# Calculated density, formation energy and volume per atom of crystals that contain zirconium

This table gives 7 crystals that contain zirconium and their density, formation energy and volume per atom. All values come from LDA calculations run in VASP.

| crystal | structure | density (g/cm³) | formation energy (eV/atom) | volume per atom (Å³) |
|---|---|---|---|---|
| Zr2Pt2SiGe3 | Pmm2 | 10.3 | -0.6693 | 16.525 |
| Zr3HfN4 | P-6m2 | 9.2 | -2.1549 | 11.480 |
| Zr3HfO8 | Pmm2 | 7.5 | -3.9044 | 10.745 |
| Zr2HfNbSi4 | Pm | 7.2 | -0.8871 | 16.301 |
| Zr2Al3In3 | P-4m2 | 6.7 | -0.3327 | 18.877 |
| ZrNbN2 | P3m1 | 6.4 | -1.3042 | 13.669 |
| ZrTiSi2 | Pmmm | 5.2 | -0.6023 | 15.526 |

The volume per atom ranges from 10.745 Å³ for Zr3HfO8 to 18.877 Å³ for Zr2Al3In3. Most crystals with a larger volume per atom also show a higher formation energy. Zr2Pt2SiGe3 and ZrTiSi2 are an exception. Zr2Pt2SiGe3 has the larger volume per atom (16.525 Å³ against 15.526 Å³). Yet its formation energy is lower, at -0.6693 eV/atom against -0.6023 eV/atom. Averaged over the 3 crystals that contain hafnium, the volume per atom is 12.842 Å³. Averaged over the others, it is 16.149 Å³.